On the ionisation energy, electron affinity and minimum direct gap of single layers

The following table holds calculated ionisation energy, electron affinity and minimum direct gap for 8 single layers. The calculations used PBEsol and were run in Quantum ESPRESSO. Relaxation of the crystal structures had been done with PBE before the present calculations.

<table>
<tr><th>crystal</th><th>ionisation energy (eV)</th><th>electron affinity (eV)</th><th>minimum direct gap (eV)</th></tr>
<tr><td>SnPbCl4</td><td>6.8</td><td>4.446</td><td>2.842</td></tr>
<tr><td>SnPbBr4</td><td>6.6</td><td>4.419</td><td>2.585</td></tr>
<tr><td>SnPbI4</td><td>6.1</td><td>4.074</td><td>2.451</td></tr>
<tr><td>NbReWS6</td><td>5.8</td><td>4.481</td><td>1.375</td></tr>
<tr><td>WMoTe4</td><td>4.9</td><td>3.797</td><td>1.075</td></tr>
<tr><td>TaIBrO</td><td>5.1</td><td>4.198</td><td>0.911</td></tr>
<tr><td>ReMoS4</td><td>4.7</td><td>4.406</td><td>0.630</td></tr>
<tr><td>S3Br</td><td>5.3</td><td>5.080</td><td>0.194</td></tr>
</table>

The largest minimum direct gap in the table belongs to SnPbCl4, the smallest minimum direct gap to S3Br. As a tendency, the ionisation energy is higher in those crystals whose minimum direct gap is larger. The tendency does not hold for WMoTe4 and S3Br. Although WMoTe4 has a larger minimum direct gap (1.075 eV, compared with 0.194 eV), its ionisation energy is lower: 4.9 eV against 5.3 eV. Taking the 3 crystals that contain lead as a group, their mean minimum direct gap is 2.626 eV, against 0.837 eV for all others.